## Calculated surface energy and minimum direct gap across films that contain sulfur

This table gives the surface energy and minimum direct gap of 17 films that contain sulfur. Every value was computed with PBE using GPAW.

| crystal | crystal structure | film | surface energy (J/m²) | minimum direct gap (eV) |
|---|---|---|---|---|
| In2CS(11-20) | R3m | 9.6 Å | 0.74 | 0.3 |
| TeS3(111) | Im-3m | 9.6 Å | -0.17 | 0.4 |
| HfTiS4(010) | Pc | 17.9 Å | 0.35 | 0.5 |
| In4SeS5(100) | C2 | 14.6 Å | 0.33 | 0.5 |
| SnPb2S3(010) | P2_1/m | 6.3 Å | 0.37 | 0.8 |
| CdBiS2Br(100) | C2/m | 6.6 Å | 0.37 | 0.8 |
| CdSbS2Cl(001) | Pnma | 6.4 Å | 0.26 | 1.2 |
| Ag2GeS3(010) | Cmc2_1 | 7.0 Å | 0.18 | 1.2 |
| CuAgS(010) | Cmcm | 3.4 Å | 0.17 | 1.5 |
| Zn2CdSeS2(100) | Imm2 | 6.0 Å | 0.37 | 1.9 |
| ZnS2(001) | Pa-3 | 12.0 Å | 0.19 | 1.9 |
| GaInS3(010) | Cm | 7.7 Å | 0.26 | 1.9 |
| LiScS2(11-20) | R-3m | 7.4 Å | 0.77 | 2.0 |
| Zn4TeSeS2(010) | Cm | 8.1 Å | 0.28 | 2.0 |
| Mg3TeSeS(11-20) | P3m1 | 8.6 Å | 0.35 | 2.3 |
| MgS(10-10) | P6_3mc | 7.0 Å | 0.58 | 2.9 |
| LiGaS2(11-20) | R3m | 7.2 Å | 0.03 | 3.1 |

No clear relation between surface energy and minimum direct gap appears in this table. Among all entries, LiGaS2(11-20) shows the largest minimum direct gap (3.1 eV) and In2CS(11-20) the smallest (0.3 eV).